Calculations with revPBE in SIESTA supplied the work function and density of states near the Fermi level of the 14 films with (001) faces shown in the table. The calculations start from structures that had already been relaxed with PBEsol.

```
crystal	crystal structure	film	work function (eV)	DOS within 0.2 eV of the Fermi level (states/eV per atom)
HfCuGe(001)	I4/mmm	20.0 Å	3.0	0.363
TiB(001)	Pnma	4.5 Å	3.3	0.992
ZrC(001)	–	9 Å, Zr at the surface	3.5	0.158
Ta2NbV2C5(001)	Immm	7.7 Å	3.7	0.494
CoWP(001)	Pnma	6.7 Å	3.9	0.697
NiSi(001)	Pnma	8.3 Å	4.2	0.478
Si(001)	I4_1/amd	22.4 Å	4.2	0.371
AlCo(001)	P2_13	9.1 Å	4.2	1.183
AlPt(001)	P2_13	9.7 Å	4.3	0.284
ZrVC2(001)	–	9 Å, V at the surface	4.3	0.325
VO2(001)	P4_2/mnm	7.0 Å	4.4	0.425
TiSiGe(001)	P2/c	6.3 Å	4.4	0.468
CoNiSi2(001)	P2_1	13.3 Å	4.5	0.480
AuPd2(001)	Cmcm	5.9 Å	5.0	1.231
```

The work function ranges from 3.0 eV for HfCuGe(001) to 5.0 eV for AuPd2(001). Across the table, the density of states near the Fermi level and the work function vary without a recognizable connection.